## Crystals that contain mercury: effective electron mass and band gap

The effective electron mass and band gap in the following table were computed in GPAW with PBEsol, for 6 crystals that contain mercury. The structures used here come from an earlier relaxation with PBE, not with the method used for these values. The mean atomic mass needs no calculation of this kind, since it follows from the formula of each crystal. Whether every one of these crystals can be made is not something these calculations can tell us, and a few exist only on paper.

| crystal | electron mass (mₑ) | band gap (eV) | mean atomic mass (u) |
|---|---|---|---|
| MgZn2HgTe4 (P-4m2) | 0.06 | 0.61 | 108.26 |
| Zn3HgS4 (P3m1) | 0.11 | 0.66 | 65.62 |
| MgZn2HgS4 (P3m1) | 0.14 | 0.85 | 60.49 |
| HgSO4 (Pmn2_1) | 0.35 | 1.20 | 49.44 |
| ZrHgB2O6 (R-3) | 0.80 | 2.31 | 40.94 |
| Hg2B2O5 (P-1) | 1.21 | 2.52 | 55.87 |

The band gap ranges from 0.61 eV for MgZn2HgTe4 to 2.52 eV for Hg2B2O5. If you rank the crystals by band gap and then by effective electron mass, you get the same ranking both times. If you separate the 3 crystals that contain oxygen from the others, the mean band gap comes to 2.01 eV for them and 0.71 eV for the rest.